### Calculated density of states near the Fermi level and defect formation energy of point defects in crystals that contain silicon

Using VASP 6.6.1, we computed the density of states near the Fermi level and defect formation energy of 14 point defects in crystals that contain silicon at the r2SCAN level. The results are listed in the table.

\begin{tabular}{lrrrr}
\hline
crystal & crystal structure & defect & DOS within 0.4 eV of the Fermi level (states/eV per atom) & defect formation energy (eV) \\
\hline
Mg14SiSb & P-6m2 & N interstitial, cell of 33 atoms & 0.34 & -1.89 \\
WSiC2 & P3m1 & Si-on-W antisite (site 2 of 3), cell of 48 atoms & 0.32 & -0.83 \\
WSi4C5 & R3m & O interstitial, cell of 41 atoms & 0.14 & -0.75 \\
Nb10Si6C & P-31m & C interstitial, cell of 35 atoms & 0.46 & -0.46 \\
CaAl8Au4Si & P4mm & Au-on-Al antisite (site 1 of 4), cell of 28 atoms & 0.27 & -0.11 \\
SiGe4Sn & P3m1 & Sn-on-Ge antisite (next to 3 Ge and 1 Sn), cell of 24 atoms & 0.05 & 0.14 \\
SiSn & Ama2 & H interstitial, cell of 49 atoms & 0.33 & 0.37 \\
WMoSi2Ge2 & Amm2 & W-on-Mo antisite, cell of 36 atoms & 0.15 & 0.59 \\
Si2GeSnC2 & Cm & Ge vacancy, cell of 35 atoms & 0.10 & 1.39 \\
Y2AlSi2 & Immm & Si vacancy, cell of 34 atoms & 0.40 & 1.93 \\
Si8Ge5Sn & R3m & Ge interstitial, cell of 43 atoms & 0.12 & 3.28 \\
Ti2NbSi2 & P4/mbm & Nb vacancy, cell of 29 atoms & 0.57 & 3.65 \\
Si6GeC5 & Pmm2 & Ge-on-C antisite (site 1 of 3), cell of 48 atoms & 0.07 & 3.89 \\
TiVSi2Ge2 & F222 & Ge-on-Ti antisite, cell of 36 atoms & 0.40 & 5.28 \\
\hline
\end{tabular}

The density of states near the Fermi level and the defect formation energy vary largely independently of one another in the present data. Separating the 6 crystals that contain germanium from the rest gives mean values of the defect formation energy of 2.43 eV and 0.24 eV, respectively. The defect formation energy ranges from -1.89 eV for the N interstitial in Mg14SiSb to 5.28 eV for the Ge-on-Ti antisite in TiVSi2Ge2.

The defects are neutral, and their energies refer to atoms exchanged with the pure elements.